**Computed shear modulus and elastic constant C11 across crystals that contain niobium**

For 8 crystals that contain niobium, the shear modulus and elastic constant C11 were calculated with PET-OMat-S, using UPET, and the results are collected in the table.

| crystal | shear modulus (GPa) | C11 (GPa) |
|---|---|---|
| TaNb4C5 (R-3m) | 159.09 | 491 |
| HfTaNb2N4 (P-6m2) | 162.33 | 537 |
| Nb3W (P4/mmm) | 20.50 | 224 |
| NbInNi2 (P4/mmm) | 41.66 | 160 |
| Nb3CrN4 (R-3m) | 98.46 | 433 |
| TaNb2 (cubic Laves) | 35.72 | 216 |
| Ti2NbVCr2N6 (P-3m1) | 126.30 | 435 |
| Nb3ZnNi (I4mm) | 44.79 | 200 |

In most pairs of crystals, the one with the higher shear modulus also has the higher elastic constant C11. NbInNi2 and Nb3W go against this tendency: NbInNi2 has the higher shear modulus (41.66 GPa against 20.50 GPa), yet its elastic constant C11 is lower, 160 GPa against 224 GPa.